Table of surface energy and mean nearest-neighbour distance for films that contain fluorine

For 13 films that contain fluorine, I computed the surface energy and mean nearest-neighbour distance with Quantum ESPRESSO 7.5 at the PBEsol level, and the results are collected in the following table.

```
crystal         crystal structure    film  surface energy (J/m²)  mean nearest-neighbour distance (Å)
Li2MnO2F(010)                  Cc  13.1 Å                    1.2                                1.909
Cd2HgF6(100)                 Immm   7.7 Å                    0.5                                2.295
BaIF(100)                  P4/nmm   4.6 Å                    0.2                                2.844
MnF2(001)                  rutile   6.6 Å                    0.6                                1.989
PbF2(001)                P4_12_12   6.0 Å                    0.3                                2.308
RbLiF2(001)                  C2/c   7.7 Å                    0.4                                2.025
Mg3Br4F2(100)              I4/mmm   3.9 Å                    0.3                                2.237
RhF3(11-20)                  R-3c   7.3 Å                    1.2                                1.936
CaCdF4(100)                  C2/m  12.5 Å                    0.4                                2.321
Cs4PF(100)                 Pmn2_1  11.4 Å                    0.2                                2.933
BaCa2F6(10-10)              P-3m1   7.0 Å                    0.5                                2.252
Sc3C2F(11-20)               P-3m1   5.0 Å                    2.4                                2.158
Cs2InAgF6(110)              Fm-3m   9.6 Å                    0.3                                2.290
```

The mean nearest-neighbour distance ranges from 1.909 Å for Li2MnO2F(010) to 2.933 Å for Cs4PF(100). Crystals with a larger mean nearest-neighbour distance mostly have a lower surface energy. Cd2HgF6(100) does not fit this tendency: its mean nearest-neighbour distance is larger than that of Mg3Br4F2(100) (2.295 Å against 2.237 Å), yet its surface energy is higher (0.5 J/m² against 0.3 J/m²). CaCdF4(100) and Cs2InAgF6(110) form another exception. In my results the mean nearest-neighbour distance of CaCdF4(100) is 2.321 Å and that of Cs2InAgF6(110) is 2.290 Å, making it the larger mean nearest-neighbour distance of the two. The surface energy of CaCdF4(100), however, is 0.4 J/m², which is higher than the 0.3 J/m² found for Cs2InAgF6(110).